Given: the surface energy, maximum atomic spin moment and work function of 8 films that contain iron, as calculated with LDA in SIESTA.

| crystal | crystal structure | film | surface energy (J/m²) | max. spin moment of an atom (μB) | work function (eV) |
|---|---|---|---|---|---|
| Fe4Co(001) | I4/mmm | 7.0 Å | 3.640 | 2.944 | 3.815 |
| MnFe(110) | CsCl type | 5.9 Å | 3.620 | 1.539 | 5.006 |
| Fe2B(101) | I4/mcm | 4.7 Å | 3.617 | 2.345 | 4.556 |
| FeNi4(001) | Immm | 6.1 Å | 3.431 | 2.514 | 4.446 |
| FeNi(110) | P4/mmm | 3.5 Å | 3.336 | 2.799 | 4.641 |
| FeCoNi(100) | C2/m | 5.9 Å | 2.858 | 1.907 | 5.130 |
| FeNiPd(010) | Imm2 | 3.5 Å | 2.858 | 3.100 | 4.656 |
| Fe2PdPt(110) | Pmmm | 6.5 Å | 2.404 | 2.959 | 5.245 |

Crystals with a higher surface energy mostly have a smaller work function. Compare MnFe(110) and FeNi4(001): MnFe(110) has the higher surface energy (3.620 J/m², 3.431 J/m²), but the larger work function (5.006 eV, 4.446 eV). A near-equal surface energy (3.640 J/m² against 3.620 J/m²) does not give Fe4Co(001) and MnFe(110) a similar work function. It is 3.815 eV for Fe4Co(001) and 5.006 eV for MnFe(110). At 5.245 eV, the work function of Fe2PdPt(110) is the largest. At 3.815 eV, that of Fe4Co(001) is the smallest.